## Mean nearest-neighbour distance and elastic constant C33 of crystals that contain nickel

The table lists the mean nearest-neighbour distance and elastic constant C33 of 10 crystals that contain nickel, calculated with PET-OMat-S in UPET.

```
crystal               mean nearest-neighbour distance (Å)  C33 (GPa)
Ni2BiBr (P-4m2)                                     2.469      133.3
Ni3Ag4Rh (R3m)                                      2.644      215.2
Mn2Ni3Pd3 (P4mm)                                    2.569      191.7
Fe2Ni2Pd5Si (P4/mmm)                                2.607      194.4
MnNi6Pt5 (P4/mmm)                                   2.606      231.8
Fe4Ni2PdPt (P4/mmm)                                 2.596      286.1
NiIrRu (I4mm)                                       2.615      342.8
Co3Ni3Pt2 (P4mm)                                    2.559      244.3
TaAl2Ni (I4/mmm)                                    2.755      152.1
Co9Ni2Pt (P4/mmm)                                   2.483      223.3
```

The data show no evident relation between the mean nearest-neighbour distance and the elastic constant C33. Compare Fe2Ni2Pd5Si and Fe4Ni2PdPt: close in mean nearest-neighbour distance (2.607 Å, 2.596 Å), they are well apart in elastic constant C33 (194.4 GPa, 286.1 GPa). The largest mean nearest-neighbour distance belongs to TaAl2Ni and the smallest mean nearest-neighbour distance to Ni2BiBr.